Outward shift of the neighbours, density of states near the Fermi level and maximum shift of a host atom of point defects in crystals that contain phosphorus

Calculations with PBEsol in Quantum ESPRESSO were carried out for 14 point defects in crystals that contain phosphorus. The table lists the resulting outward shift of the neighbours, density of states near the Fermi level and maximum shift of a host atom.

<table>
<tr><th>crystal</th><th>crystal structure</th><th>defect</th><th>mean outward shift of neighbours (Å)</th><th>DOS within 0.4 eV of the Fermi level (states/eV per atom)</th><th>max. shift of a host atom (Å)</th></tr>
<tr><td>Ga2SbP</td><td>P3m1</td><td>Ga vacancy (next to 3 P and 1 Sb), cell of 35 atoms</td><td>−0.19</td><td>0.190</td><td>0.5</td></tr>
<tr><td>GaP</td><td>rock salt</td><td>P-on-Ga antisite, cell of 32 atoms</td><td>−0.12</td><td>0.434</td><td>0.1</td></tr>
<tr><td>WP</td><td>I4_1md</td><td>W vacancy, cell of 35 atoms</td><td>−0.09</td><td>0.428</td><td>0.1</td></tr>
<tr><td>CaPd2P2</td><td>I4/mmm</td><td>Pd vacancy, cell of 24 atoms</td><td>−0.04</td><td>0.373</td><td>0.1</td></tr>
<tr><td>CoP3</td><td>Im-3</td><td>Co vacancy, cell of 31 atoms</td><td>−0.03</td><td>0.210</td><td>0.1</td></tr>
<tr><td>ZrRuP</td><td>P-62m</td><td>Zr vacancy, cell of 26 atoms</td><td>−0.02</td><td>0.484</td><td>0.4</td></tr>
<tr><td>BaIr2P2</td><td>I4/mmm</td><td>P vacancy, cell of 24 atoms</td><td>−0.01</td><td>0.443</td><td>0.1</td></tr>
<tr><td>Ti5P4C</td><td>R-3m</td><td>Ti vacancy (site 3 of 3), cell of 29 atoms</td><td>−0.01</td><td>0.460</td><td>0.2</td></tr>
<tr><td>In2PN</td><td>P3m1</td><td>N vacancy, cell of 35 atoms</td><td>0.00</td><td>0.172</td><td>0.7</td></tr>
<tr><td>ScRuP</td><td>P-62m</td><td>P-on-Ru antisite, cell of 27 atoms</td><td>0.01</td><td>0.381</td><td>0.3</td></tr>
<tr><td>YPbPS</td><td>P4/mmm</td><td>S-on-P antisite, cell of 32 atoms</td><td>0.05</td><td>0.125</td><td>0.1</td></tr>
<tr><td>Zr6P2O</td><td>C2/m</td><td>Zr vacancy (15-fold site), cell of 26 atoms</td><td>0.07</td><td>0.642</td><td>0.1</td></tr>
<tr><td>Sr2Y2P2C</td><td>P-6m2</td><td>C vacancy, cell of 27 atoms</td><td>0.14</td><td>0.383</td><td>0.1</td></tr>
<tr><td>In2BP2N</td><td>P3m1</td><td>In-on-P antisite (4-fold site), cell of 24 atoms</td><td>0.17</td><td>0.164</td><td>1.3</td></tr>
</table>

The outward shift of the neighbours and the maximum shift of a host atom appeared unrelated for this set. The upper end of the outward shift of the neighbours range was 0.17 Å, for the In-on-P antisite in In2BP2N. The lower end was −0.19 Å, for the Ga vacancy in Ga2SbP.